The following table presents calculated values of the maximum atomic spin moment and maximum gap near the Fermi level for 13 point defects in crystals that contain silicon. The calculations were performed in VASP with PBE0. Prior to these calculations, the crystal structures were relaxed with PBE.

| crystal | crystal structure | defect | max. spin moment of an atom (μB) | max. gap near the Fermi level (eV) |
|---|---|---|---|---|
| SiC | zinc blende | Ga-doped, cell of 32 atoms | 0.1 | 2.1 |
| Si | I-43m | Ga-doped, cell of 46 atoms | 0.1 | 1.4 |
| SiC2N4 | Pn-3m | Al-doped, cell of 28 atoms | 0.2 | 4.0 |
| Si3N4 | I-43d | N vacancy, cell of 27 atoms | 0.1 | 2.4 |
| TiSiC2 | R3m | Nb-doped, cell of 28 atoms | 0.1 | 1.9 |
| Si2GeO6 | C2 | 25% Al | 0.2 | 5.0 |
| Si5Ge7 | Cm | Si vacancy (site 4 of 5), cell of 35 atoms | 0.0 | 0.3 |
| Si3Sn | P3m1 | P-doped, cell of 36 atoms | 0.1 | 0.6 |
| Si3SnC4 | P3m1 | Sc-doped, +1.5% biaxial strain in the (0001) plane, cell of 32 atoms | 0.1 | 2.1 |
| Hf2SiGeO8 | I-4 | Ta-doped, cell of 24 atoms | 0.8 | 3.6 |
| TiSiO4 | Cmmm | V-doped, cell of 24 atoms | 0.9 | 3.4 |
| Si3Ge3N8 | R3 | N vacancy (next to 3 Si), cell of 27 atoms | 0.1 | 2.1 |
| ZrSiO4 | I-4m2 | Ta-doped, −3.6% biaxial strain in the (001) plane, cell of 30 atoms | 0.7 | 3.7 |

Of the crystals in the table, Si2GeO6 with 25% Al has the largest maximum gap near the Fermi level (5.0 eV) and the Si vacancy in Si5Ge7 the smallest (0.3 eV). On the whole, the maximum gap near the Fermi level is larger where the maximum atomic spin moment is larger. V-doped TiSiO4 departs from this tendency: its maximum atomic spin moment is larger than that of Si2GeO6 with 25% Al (0.9 μB against 0.2 μB), yet its maximum gap near the Fermi level is smaller (3.4 eV against 5.0 eV). A further exception is found for Ta-doped Hf2SiGeO8 and Al-doped SiC2N4. Although Ta-doped Hf2SiGeO8 has the larger maximum atomic spin moment (0.8 μB against 0.2 μB), its maximum gap near the Fermi level of 3.6 eV is smaller than that of Al-doped SiC2N4, which is 4.0 eV. The 4 crystals that contain oxygen have a mean maximum gap near the Fermi level of 3.9 eV, against 1.9 eV for the remaining crystals.